## Results on band gaps for crystals that contain magnesium

The table below lists the band gaps of 14 crystals that contain magnesium, as calculated with revPBE in FLEUR. Prior to these calculations, the crystal structures had been relaxed with PBE. It should be stated that the mean atomic mass follows from the formula alone and is not a calculated quantity.

\begin{tabular}{lrrr}
\hline
crystal & structure & band gap (eV) & mean atomic mass (u) \\
\hline
MgIn2Sn & Cmmm & 0.0 & 93.16 \\
MgScAg2 & Heusler & 0.0 & 71.25 \\
MgNi2Sn & Heusler & 0.0 & 65.10 \\
MgVPI & P4/mmm & 0.0 & 58.28 \\
Mg2Sn & antifluorite & 0.0 & 55.77 \\
Mg3Sn & Cmmm & 0.0 & 47.91 \\
MgZnRh4O8 & F-43m & 0.9 & 44.95 \\
MgSnN2 & P-4m2 & 0.8 & 42.76 \\
Mg3HgO4 & Cmmm & 0.7 & 42.19 \\
Mg3ZnO4 & Pm-3m & 2.2 & 25.29 \\
Mg3ZnO4 & Cmmm & 3.3 & 25.29 \\
KMgF3 & cubic perovskite & 7.2 & 24.08 \\
CaMgF4 & I4\_1md & 6.9 & 23.40 \\
MgF2 & fluorite & 6.4 & 20.77 \\
\hline
\end{tabular}

The 3 crystals that contain fluorine have a mean band gap of 6.8 eV, compared with 0.7 eV for the others. Where the mean atomic mass is higher, the band gap is usually smaller. The comparison of MgZnRh4O8 with Mg3HgO4 runs against this tendency. Although the mean atomic mass of MgZnRh4O8 is higher, at 44.95 u compared with 42.19 u, its band gap of 0.9 eV is larger than the 0.7 eV of Mg3HgO4.

The band gaps reported here, calculated with revPBE, are usually smaller than measured values.